**Young's modulus, minimum direct gap and elastic constant C12 of crystals with the zinc-blende structure**

Table of Young's modulus, minimum direct gap and elastic constant C12, calculated with WC in GPAW 26.7.0, covering 8 crystals with the zinc-blende structure.

| crystal | Young's modulus (GPa) | minimum direct gap (eV) | C12 (GPa) |
|---|---|---|---|
| MgTe | 31.06 | 2.3 | 31.9 |
| CdSe | 42.00 | 0.5 | 47.3 |
| ZnTe | 63.10 | 1.2 | 40.6 |
| InP | 83.91 | 0.5 | 53.6 |
| SiSn | 95.21 | 0.6 | 43.8 |
| TiC | 97.12 | 0.4 | 163.6 |
| SiGe | 137.41 | 1.5 | 53.7 |
| BP | 371.40 | 3.4 | 81.2 |

The elastic constant C12 broadly follows the Young's modulus: a higher Young's modulus usually comes with a higher elastic constant C12. Against the trend, ZnTe has an elastic constant C12 of 40.6 GPa, lower than the 47.3 GPa of CdSe, even though its Young's modulus of 63.10 GPa is higher than the 42.00 GPa of CdSe. TiC has the highest elastic constant C12, at 163.6 GPa. MgTe has the lowest, at 31.9 GPa.